Density, lattice parameter a and minimum direct gap across crystals of space group P4mm that contain oxygen

Using VASP 6.6.1 with rev-vdW-DF2, the density, lattice parameter a and minimum direct gap were calculated for 10 crystals of space group P4mm that contain oxygen, and the results are collected below.

```
crystal     density (g/cm³)  a (Å)  minimum direct gap (eV)
BaTiO3                  5.9  3.990                    2.209
ScBiO3                  6.9  3.837                    2.184
MgGe2Sn3O6              5.1  3.791                    1.978
SnPbO2                  7.8  3.921                    1.891
SnPb3O4                 8.4  3.977                    1.854
LiSbO2                  4.6  3.794                    1.769
Zn2GeSn3O6              5.3  3.857                    1.699
MgSn2O3                 4.8  3.870                    1.684
ZnCdPb2O4               8.3  4.032                    1.582
ZnSn5O6                 5.9  3.863                    1.312
```

Crystals with a higher density tend to have a larger lattice parameter a as well. ScBiO3 and MgSn2O3 run against this tendency. The density of ScBiO3 is higher (6.9 g/cm³ against 4.8 g/cm³), yet its lattice parameter a is smaller (3.837 Å against 3.870 Å). In terms of lattice parameter a, ZnCdPb2O4 (4.032 Å) and MgGe2Sn3O6 (3.791 Å) mark the two ends of the range.